Computed values of maximum shift of a host atom and density of states near the Fermi level across point defects in crystals that contain nitrogen

Listed below are 14 point defects in crystals that contain nitrogen together with their maximum shift of a host atom and density of states near the Fermi level. Each value is the result of a PBEsol calculation performed in VASP.

```
crystal    crystal structure                                                                 defect  max. shift of a host atom (Å)  DOS within 0.4 eV of the Fermi level (states/eV per atom)
Nb2MoN3                P-6m2                                    Nb-on-Mo antisite, cell of 24 atoms                          0.010                                                      0.241
TaNb3N4                 Pmm2                                    Nb-on-Ta antisite, cell of 32 atoms                          0.013                                                      0.205
Ta2Nb3N5               P-6m2                             N vacancy (next to 6 Ta), cell of 39 atoms                          0.019                                                      0.195
Hf4Al2CN               P-3m1                                            N vacancy, cell of 31 atoms                          0.047                                                      0.440
CrMoN2                  Pmm2                                    Cr-on-Mo antisite, cell of 32 atoms                          0.048                                                      0.658
ZrHfTiN3                P3m1                                    Zr-on-Ti antisite, cell of 24 atoms                          0.060                                                      0.331
TiN                NiAs type                                           Ti vacancy, cell of 47 atoms                          0.065                                                      0.357
HfN                NiAs type                                           Hf vacancy, cell of 35 atoms                          0.098                                                      0.243
Hf2TiCN2               P-3m1                                           Ti vacancy, cell of 23 atoms                          0.100                                                      0.205
Hf3CN2                 P-3m1                             Hf vacancy (next to 6 N), cell of 23 atoms                          0.103                                                      0.166
ZrHf2TiN4               P2/m                                           Ti vacancy, cell of 31 atoms                          0.121                                                      0.297
ZrTiN2                P4/mmm  Zr vacancy, +1.5% biaxial strain in the (001) plane, cell of 31 atoms                          0.131                                                      0.390
Ga6AsP2N3                 Cm                             Ga vacancy (site 1 of 6), cell of 23 atoms                          0.486                                                      0.207
Ba3NaN              P6_3/mmc                                       B interstitial, cell of 31 atoms                          1.130                                                      0.833
```

The maximum shift of a host atom and the density of states near the Fermi level do not appear to be related in any systematic way here. At the two ends of the range in maximum shift of a host atom are the Nb-on-Mo antisite in Nb2MoN3, with 0.010 Å, and the B interstitial in Ba3NaN, with 1.130 Å.